## Point defects in crystals that contain strontium, computed maximum atomic spin moment and maximum gap near the Fermi level

10 point defects in crystals that contain strontium are listed below with their maximum atomic spin moment and maximum gap near the Fermi level. All values were calculated with mBJ in VASP 6.6.1. Before these calculations, each structure was relaxed with r2SCAN.

```
crystal,crystal structure,defect,max. spin moment of an atom (μB),max. gap near the Fermi level (eV)
SrTiO3,cubic perovskite,"Mn-doped, cell of 40 atoms",2.5,2.47
Sr2NiMoO6,I4/m,8.33% N,1.8,0.52
Sr2ZrTiO6,I4/m,16.7% N,0.7,1.28
Sr2ZrSnO6,I4/m,16.7% N,0.7,2.82
SrCaOsH6,F-43m,"Co-doped, cell of 36 atoms",0.7,1.92
SrClF,P4/nmm,"Te-doped, cell of 24 atoms",0.5,4.79
SrCaO2,R-3m,"As-doped, cell of 28 atoms",0.4,1.75
SrF2,fluorite,"Sr vacancy, cell of 23 atoms",0.2,10.02
Sr3GeO5,P-43m,"Al-doped, cell of 36 atoms",0.2,4.29
Sr2HfSnO6,I4/m,"In-doped, cell of 40 atoms",0.2,5.22
```

In most cases, the maximum atomic spin moment is smaller where the maximum gap near the Fermi level is larger. Mn-doped SrTiO3 runs against this: its maximum gap near the Fermi level is larger than that of Sr2ZrTiO6 with 16.7% N (2.47 eV against 1.28 eV), yet its maximum atomic spin moment is larger (2.5 μB against 0.7 μB). Likewise, Sr2ZrSnO6 with 16.7% N has a larger maximum gap near the Fermi level than As-doped SrCaO2 (2.82 eV, 1.75 eV), and still its maximum atomic spin moment of 0.7 μB is larger than the 0.4 μB found for As-doped SrCaO2. The largest maximum gap near the Fermi level belongs to the Sr vacancy in SrF2, at 10.02 eV. The smallest maximum gap near the Fermi level belongs to Sr2NiMoO6 with 8.33% N, at 0.52 eV. Mean maximum gap near the Fermi level: 2.62 eV for the 7 crystals that contain oxygen, 5.58 eV for the rest.